For this exercise we calculated the density of states near the Fermi level and change in volume per atom of 12 point defects in crystals that contain aluminium with HSEsol, using the unnamed code, and collected the results in the table.

```
crystal     crystal structure                      defect  DOS within 0.4 eV of the Fermi level (states/eV per atom)  change in volume (%)
Nb2AlMo2C3           P6_3/mmc                       25% W                                                       0.35                 0.069
Nb4Al3                 P6/mmm  Hf-doped, cell of 28 atoms                                                       0.59                 0.842
AlPt                    P2_13                    12.5% Mn                                                       0.16                 1.708
ZrAl2Ga                I4/mmm  Zn-doped, cell of 36 atoms                                                       0.27                 0.057
AlPt3                  P4/mbm                      25% Zn                                                       0.44                 0.033
Al2WMo5                 P-4m2  Mn-doped, cell of 32 atoms                                                       0.38                -1.125
Ti2AlC               P6_3/mmc                      25% Sn                                                       0.27                 1.667
AlRu                CsCl type  Li-doped, cell of 32 atoms                                                       0.63                -0.422
Al3Rh2Ru               P4/mmm  Pb-doped, cell of 24 atoms                                                       0.15                 3.253
NbAl3                  I4/mmm  Cd-doped, cell of 36 atoms                                                       0.18                 0.957
TiAl3              Cu3Au type  Sn-doped, cell of 32 atoms                                                       0.45                 1.504
AlCo2Si2                P-3m1  Cu-doped, cell of 30 atoms                                                       0.19                 1.153
```

- In most cases, the crystal with the higher density of states near the Fermi level has the smaller change in volume per atom.
- Sn-doped TiAl3 and Zn-doped ZrAl2Ga go against this. The density of states near the Fermi level is higher for Sn-doped TiAl3 (0.45 states/eV per atom) than for Zn-doped ZrAl2Ga (0.27 states/eV per atom), whereas the change in volume per atom of Sn-doped TiAl3, 1.504 %, is larger than that of Zn-doped ZrAl2Ga, 0.057 %.
- No crystal in the table exceeds Li-doped AlRu in density of states near the Fermi level (0.63 states/eV per atom), and none falls below Pb-doped Al3Rh2Ru (0.15 states/eV per atom).